We run GPAW 26.7.0 with PBEsol on 14 crystals of the NiAs type and report their calculated density of states near the Fermi level and Fermi velocity in the table. Before these calculations, we relax the crystal structures with PBE. We derive the mean atomic mass from the formula, not from the calculations.

| crystal | mean atomic mass (u) | DOS within 0.2 eV of the Fermi level (states/eV per atom) | mean Fermi velocity (×10⁵ m/s) |
|---|---|---|---|
| TiSb | 84.81 | 0.931 | 2.43 |
| NiPd | 82.56 | 1.832 | 2.19 |
| AuSn | 157.84 | 0.334 | 11.32 |
| IrSn | 155.47 | 0.409 | 7.49 |
| FePd | 81.13 | 0.844 | 3.51 |
| GeSn | 95.67 | 0.518 | 9.83 |
| HfP | 104.73 | 0.540 | 4.43 |
| AlCu | 45.26 | 0.245 | 8.74 |
| HfN | 96.25 | 0.361 | 5.68 |
| TaSb | 151.35 | 1.423 | 2.46 |
| PtSi | 111.58 | 0.369 | 8.59 |
| NiSi | 43.39 | 0.443 | 7.18 |
| HfSi | 103.29 | 0.337 | 4.65 |
| RuSi | 64.58 | 0.544 | 2.38 |

A higher Fermi velocity tends to go with a lower density of states near the Fermi level in this set. An exception is GeSn, whose Fermi velocity of 9.83 ×10⁵ m/s is higher than that of HfSi (4.65 ×10⁵ m/s), while its density of states near the Fermi level, 0.518 states/eV per atom, is higher than that of HfSi, 0.337 states/eV per atom. The table places NiPd at the top in density of states near the Fermi level, with 1.832 states/eV per atom, and AlCu at the bottom, with 0.245 states/eV per atom.